Crystals of space group Pm-3m that contain nitrogen compared by minimum optical phonon frequency and lattice parameter a

Using UPET 0.3.1 at the PET-MAD-S 1.6 level, we computed the minimum optical phonon frequency and lattice parameter a of 11 crystals of space group Pm-3m that contain nitrogen. The table collects these results.

| crystal | min. optical phonon at Γ (cm⁻¹) | a (Å) |
|---|---|---|
| Ti3AlN | 219.87 | 4.12 |
| MgHf3N4 | 140.08 | 4.49 |
| Hf3CuN4 | 83.85 | 4.47 |
| La3ScN | 71.11 | 5.14 |
| Hg3NF3 | 31.76 | 4.82 |
| Ti3InN4 | 143.39 | 4.36 |
| ScIn3N4 | 129.01 | 4.61 |
| Sc3AgN | 135.90 | 4.39 |
| Lu4PN3 | 73.10 | 4.96 |
| YSc3N | 155.53 | 4.63 |
| Ti4CN3 | 216.52 | 4.27 |

The minimum optical phonon frequency ranges from 31.76 cm⁻¹ for Hg3NF3 to 219.87 cm⁻¹ for Ti3AlN. Crystals with a higher minimum optical phonon frequency mostly have a smaller lattice parameter a, although this is a tendency rather than a strict rule. YSc3N and Hf3CuN4 go against this. The minimum optical phonon frequency is higher for YSc3N (155.53 cm⁻¹) than for Hf3CuN4 (83.85 cm⁻¹), whereas the lattice parameter a of YSc3N, 4.63 Å, is larger than that of Hf3CuN4, 4.47 Å. Among the crystals that contain titanium, 3 in number, the minimum optical phonon frequency averages 193.26 cm⁻¹. The other crystals average 102.54 cm⁻¹.